For this report I calculated the Drude plasma energy and basal-plane product of resistivity and mean free path of 16 crystals of space group I4/mmm with r2SCAN, using the unnamed plane-wave code, and the results are collected in the table. The crystal structures used here had already been relaxed with PBEsol. I added the mean atomic mass for comparison. It is taken from the formula and is not an output of the calculations.

```
crystal   Drude plasma energy (eV)  mean atomic mass (u)  basal-plane product of resistivity and mean free path (×10⁻¹⁶ Ω m²)
LuC2                          7.58                  66.3                                                                11.38
YC2                           7.11                  37.6                                                                12.25
NiCu2Ag                       6.01                  73.4                                                                10.11
LaC2                          5.87                  54.3                                                                14.72
Ti2AlCu                       5.12                  46.6                                                                 6.42
Pd2BC2                        4.93                  49.5                                                                10.29
Ag2BC2                        4.81                  50.1                                                                 8.58
BaNi2As2                      4.60                  80.9                                                                 8.93
HfF2                          4.37                  72.2                                                                25.14
TaNi2                         4.30                  99.4                                                                12.24
HfH2                          4.15                  60.2                                                                19.46
Sc2BC2                        3.93                  24.9                                                                20.82
RbN2                          3.46                  37.8                                                                23.04
RbSe2                         2.88                  81.1                                                                36.06
RbS2                          2.82                  49.9                                                                33.16
RbO2                          2.09                  39.2                                                                22.80
```

Of all the crystals in the table, LuC2 has the highest Drude plasma energy (7.58 eV) and RbO2 the lowest (2.09 eV). When I compared the basal-plane product of resistivity and mean free path with the Drude plasma energy, a larger basal-plane product of resistivity and mean free path was most of the time linked to a lower Drude plasma energy. For YC2 and Ag2BC2, the relation is reversed. The basal-plane product of resistivity and mean free path of YC2 is larger (12.25 ×10⁻¹⁶ Ω m² against 8.58 ×10⁻¹⁶ Ω m²), but its Drude plasma energy is higher (7.11 eV against 4.81 eV). The 4 crystals that contain rubidium have a mean Drude plasma energy of 2.81 eV, while the others have a mean of 5.23 eV. A similar basal-plane product of resistivity and mean free path does not mean a similar Drude plasma energy here. YC2 and TaNi2 have basal-plane products of resistivity and mean free path of 12.25 ×10⁻¹⁶ Ω m² and 12.24 ×10⁻¹⁶ Ω m², but Drude plasma energies of 7.11 eV and 4.30 eV. I also looked at the series RbO2 2.09 eV, RbS2 2.82 eV, RbSe2 2.88 eV. Here a single element is replaced by the next one down its group, and each replacement raises the Drude plasma energy.